**Results for point defects in crystals that contain cobalt: maximum atomic spin moment and density of states near the Fermi level**

I have now computed maximum atomic spin moment and density of states near the Fermi level for 14 point defects in crystals that contain cobalt with r2SCAN, running VASP 6.6.1, and the results are collected in the following table. Before these calculations, the structures had been relaxed with PBEsol.

```
crystal      crystal structure                                              defect  max. spin moment of an atom (μB)  DOS within 0.4 eV of the Fermi level (states/eV per atom)
Al3CoNiIr                 P4mm                                            16.7% Ge                             0.877                                                      0.288
Al2CoNi                   Pmma                 Co-on-Ni antisite, cell of 32 atoms                             1.000                                                      0.372
Al7Co                    P-6m2                          Cu-doped, cell of 32 atoms                             0.912                                                      0.387
NbCo2Ni                 P4/mmm                                              25% Zr                             0.736                                                      0.406
Al4CoRu                   R-3m  Co-on-Al antisite (10-fold site), cell of 24 atoms                             1.769                                                      0.494
CoSi                 CsCl type                                            6.25% In                             0.879                                                      0.523
CoCu3                     Cmcm                                            16.7% Au                             1.953                                                      0.557
Fe3Co2Ni                P4/mmm                 Co-on-Ni antisite, cell of 24 atoms                             2.989                                                      0.689
CoCuPt                    P3m1                                              25% Ag                             2.028                                                      0.715
Fe2Co2Ni7Pt               Pmm2                                            14.3% Cu                             3.114                                                      0.717
MnGaCo2                Heusler                        Co vacancy, cell of 31 atoms                             3.272                                                      0.759
Co                         hcp                                            6.25% Ge                             1.790                                                      0.815
CoNi3PdPt3               P-4m2                                            16.7% Cu                             2.200                                                      0.907
TiCo2              cubic Laves                          Fe-doped, cell of 24 atoms                             2.263                                                      1.062
```

I find the highest density of states near the Fermi level for Fe-doped TiCo2, at 1.062 states/eV per atom, and the lowest density of states near the Fermi level for Al3CoNiIr with 16.7% Ge, at 0.288 states/eV per atom. On the whole, a larger maximum atomic spin moment is mostly found in the crystals whose density of states near the Fermi level is higher. I note an exception in Co with 6.25% Ge compared with the Co-on-Ni antisite in Fe3Co2Ni: its density of states near the Fermi level is higher (0.815 states/eV per atom versus 0.689 states/eV per atom), while its maximum atomic spin moment is smaller (1.790 μB versus 2.989 μB). CoCuPt with 25% Ag and Fe2Co2Ni7Pt with 14.3% Cu have nearly the same density of states near the Fermi level (0.715 states/eV per atom and 0.717 states/eV per atom), yet their maximum atomic spin moment differs clearly, at 2.028 μB against 3.114 μB. The mean density of states near the Fermi level differs between the two groups, at 0.385 states/eV per atom for the 4 crystals that contain aluminium and 0.715 states/eV per atom for all others.